### Calculated ionisation energy and mean nearest-neighbour distance of sheets that contain chlorine

Using PW91 as implemented in GPAW, we computed the ionisation energy and mean nearest-neighbour distance of 11 sheets that contain chlorine. The table below summarizes these values.

```
crystal,ionisation energy (eV),mean nearest-neighbour distance (Å)
Mg3Br5Cl,7.481,2.626
Mg3Br4Cl2,7.661,2.601
BiCl3,7.840,2.751
ZnCdCl4,7.926,2.522
Mg3BrCl5,7.985,2.539
AlCl3,8.002,2.343
MgCdCl4,8.006,2.557
CaCdCl4,8.106,2.686
InCl3,8.255,2.558
MgCl2,8.337,2.522
YCl3,8.440,2.651
```

The data give no clear sign that the ionisation energy depends on the mean nearest-neighbour distance in this set. The 3 crystals that contain bromine have a mean ionisation energy of 7.709 eV, while the others average 8.114 eV.